# Formation energy and Young's modulus, computed for crystals that contain copper

So what's in the table: 19 crystals that contain copper, with formation energy and Young's modulus for each, worked out using SevenNet-0 in SevenNet 0.13.0.

\begin{tabular}{lrrr}
\hline
crystal & structure & formation energy (eV/atom) & Young's modulus (GPa) \\
\hline
Mn3Zn4Cu & Im-3m & 0.07 & 51.29 \\
Co3Cu & R-3m & 0.07 & 118.80 \\
MnCoNi5Cu & Pmmm & 0.03 & 136.14 \\
CoNiCu4Sn2 & C2/m & -0.02 & 82.54 \\
Ti2CuAg & P3m1 & -0.02 & 48.62 \\
In2CuAu & Cmmm & -0.10 & 38.08 \\
CoCu5S8 & R-3m & -0.12 & 58.24 \\
Nb4Co7Cu & P2/m & -0.12 & 146.39 \\
Ga2Cu2Se3S & I4/mmm & -0.21 & 97.74 \\
MnAl4Cu & I422 & -0.23 & 58.52 \\
LiCuAgSe2 & C2/m & -0.26 & 39.61 \\
AlCuTe2 & P3m1 & -0.33 & 42.33 \\
Ga2CuAgTe3Se & P1 & -0.33 & 35.42 \\
Ga2CuAgTeSe3 & P1 & -0.42 & 38.99 \\
AlCuPd2 & Pmma & -0.58 & 78.05 \\
Al5CoCuIrRu2 & Pm & -0.71 & 139.22 \\
Zn5CuO6 & P3m1 & -1.29 & 91.32 \\
Na2CuGe2O6 & P2\_1/c & -1.56 & 44.85 \\
AlCuO2 & P3m1 & -1.66 & 70.14 \\
\hline
\end{tabular}

There's no obvious trend connecting Young's modulus with formation energy in these data.